A table of distance to the site's neighbours, change in volume per atom and maximum gap near the Fermi level for point defects in crystals that contain germanium

All the values in the table below come from calculations, not measurements: HSE06 in the unnamed plane-wave code was used to work out the distance to the site's neighbours, change in volume per atom and maximum gap near the Fermi level of 17 point defects in crystals that contain germanium.

```
crystal      crystal structure                      defect  mean distance to neighbours (Å)  change in volume (%)  max. gap near the Fermi level (eV)
Ge                     diamond                    1.85% Li                             2.47                   0.3                                 0.3
Ag2HgGeTe3S                 Cm  Cl-doped, cell of 32 atoms                             2.91                   3.0                                 0.6
Al6Ge5                    R-3c  As-doped, cell of 66 atoms                             2.65                   0.0                                 0.8
CdGeP2                   I-42d  Se-doped, cell of 32 atoms                             2.51                   1.6                                 0.9
BeCdGe2As4                 I-4  Si-doped, cell of 40 atoms                             2.39                  -0.5                                 1.1
GeSe2                    I-42d   I-doped, cell of 48 atoms                             2.69                   2.5                                 1.4
CuIrGeS4                  Imma  Si-doped, cell of 28 atoms                             2.32                  -1.1                                 1.6
Ge3N4                   P6_3/m  Cu-doped, cell of 42 atoms                             1.89                   0.7                                 1.7
ZnCu2GeS4               Pmn2_1  Ga-doped, cell of 32 atoms                             2.28                   0.0                                 1.8
ZnGeP2                   I-42d  Cd-doped, cell of 40 atoms                             2.52                   1.2                                 1.9
Sr2GeO4                   Ama2  La-doped, cell of 28 atoms                             2.27                   0.0                                 2.9
GeO2                    rutile                    6.25% Se                             1.98                   1.5                                 2.9
GeS2                      Fdd2  Se-doped, cell of 36 atoms                             2.35                   0.5                                 3.4
CaGe2O5                    P-1                       5% Se                             2.35                   4.7                                 3.7
Ge2N2O                  Cmc2_1                     6.25% P                             2.24                   1.6                                 4.1
MgGeO3                     R-3                     4.17% S                             2.25                   3.9                                 4.7
Sc2Ge2O7                  C2/m   S-doped, cell of 33 atoms                             2.11                   2.1                                 5.2
```

Of the crystals in the table, S-doped Sc2Ge2O7 has the largest maximum gap near the Fermi level, at 5.2 eV, and Ge with 1.85% Li has the smallest, at 0.3 eV. As a rule, crystals with a larger maximum gap near the Fermi level have a smaller distance to the site's neighbours, though there are exceptions. Not every pair follows this. The distance to the site's neighbours of CaGe2O5 with 5% Se (2.35 Å) is larger than that of Cu-doped Ge3N4 (1.89 Å), even though CaGe2O5 with 5% Se has a larger maximum gap near the Fermi level, 3.7 eV against 1.7 eV. I-doped GeSe2 and Ge with 1.85% Li form another exception: I-doped GeSe2 has the larger maximum gap near the Fermi level (1.4 eV against 0.3 eV), yet its distance to the site's neighbours of 2.69 Å is larger than that of Ge with 1.85% Li, which is 2.47 Å. Splitting the table in two is useful here: the 6 crystals that contain oxygen average 3.9 eV in maximum gap near the Fermi level, and the others average 1.4 eV.